MACE calculations with MACE-MPA-0 provided the maximum shift of a host atom and defect formation energy of the 12 oxygen interstitials in crystals that contain carbon in the table.

| crystal | crystal structure | defect | max. shift of a host atom (Å) | defect formation energy (eV) |
|---|---|---|---|---|
| HfSn3C4 | P-43m | O interstitial, cell of 33 atoms | 0.485 | -2.49 |
| Re2C | P6_3/mmc | O interstitial, cell of 25 atoms | 0.183 | 2.55 |
| Si3C | P3m1 | O interstitial, cell of 37 atoms | 0.479 | -3.04 |
| TaC | I4/mmm | O interstitial, −1.6% biaxial strain in the (001) plane, cell of 33 atoms | 0.269 | 2.94 |
| Si4GeC | P3m1 | O interstitial, cell of 25 atoms | 0.475 | -2.33 |
| NbC | rock salt | O interstitial, cell of 33 atoms | 0.242 | 2.10 |
| HfNbC2 | R-3m | O interstitial, cell of 29 atoms | 0.191 | 1.15 |
| LaC2 | I4/mmm | O interstitial, cell of 25 atoms | 0.348 | -2.26 |
| TiTaC2 | R-3m | O interstitial, cell of 29 atoms | 0.195 | 2.09 |
| ScTaC2 | R-3m | O interstitial, cell of 29 atoms | 0.284 | -0.18 |
| Nb2CO | P-6m2 | O interstitial, cell of 37 atoms | 0.344 | -1.52 |
| In2CO | R3m | O interstitial, cell of 29 atoms | 0.562 | -2.35 |

The table shows a tendency for the maximum shift of a host atom and the defect formation energy to vary in opposite directions. The O interstitial in TaC departs from this tendency: its maximum shift of a host atom is larger than that of the O interstitial in HfNbC2 (0.269 Å against 0.191 Å), yet its defect formation energy is higher (2.94 eV against 1.15 eV).

For the 3 crystals that contain tantalum, the maximum shift of a host atom averages 0.249 Å. The remaining crystals average 0.368 Å. The maximum shift of a host atom ranges from 0.183 Å for the O interstitial in Re2C to 0.562 Å for the O interstitial in In2CO.

All defects are neutral, and their energies refer to atoms exchanged with the pure elements.